Table of basal-plane Drude plasma energy, density of states near the Fermi level and c-axis product of resistivity and mean free path for crystals that contain silicon

The workflow computed basal-plane Drude plasma energy, density of states near the Fermi level and c-axis product of resistivity and mean free path for 9 crystals that contain silicon. It used LDA as the method and SIESTA 5.4.2 as the program. The results are collected in the following table. Before these calculations, the structures had been relaxed with PBEsol. Unlike the other values, the mean atomic mass requires no calculation. The formula determines it.

| crystal | structure | basal-plane Drude plasma energy (eV) | mean atomic mass (u) | DOS within 0.2 eV of the Fermi level (states/eV per atom) | c-axis product of resistivity and mean free path (×10⁻¹⁶ Ω m²) |
|---|---|---|---|---|---|
| WSiGe | I4mm | 2.656 | 94.9 | 0.169 | 33.819 |
| TaSiC2 | P-4m2 | 5.062 | 58.3 | 0.511 | 15.010 |
| TaSiC2 | R-3m | 5.507 | 58.3 | 0.263 | 8.655 |
| MoSiGe | I4mm | 2.162 | 65.6 | 0.135 | 42.051 |
| MoSiC2 | P-4m2 | 5.696 | 37.0 | 0.662 | 9.337 |
| WSiC2 | R3m | 3.893 | 59.0 | 0.393 | 23.989 |
| HfWSi | P3m1 | 3.853 | 130.1 | 0.477 | 32.594 |
| NbSiC2 | R3m | 3.862 | 36.3 | 0.460 | 12.188 |
| NbSiC2 | P-4m2 | 4.980 | 36.3 | 0.633 | 13.626 |

Of all crystals in the table, MoSiGe has the largest c-axis product of resistivity and mean free path, with 42.051 ×10⁻¹⁶ Ω m². TaSiC2 (R-3m) has the smallest, with 8.655 ×10⁻¹⁶ Ω m². As a rule, the c-axis product of resistivity and mean free path is smaller in crystals whose basal-plane Drude plasma energy is higher. The tendency does not hold for every pair. For TaSiC2 (P-4m2), the basal-plane Drude plasma energy is higher than for NbSiC2 (R3m) (5.062 eV and 3.862 eV), but the c-axis product of resistivity and mean free path is larger (15.010 ×10⁻¹⁶ Ω m² and 12.188 ×10⁻¹⁶ Ω m²). The mean c-axis product of resistivity and mean free path is 13.801 ×10⁻¹⁶ Ω m² for the 6 crystals that contain carbon and 36.155 ×10⁻¹⁶ Ω m² for all others.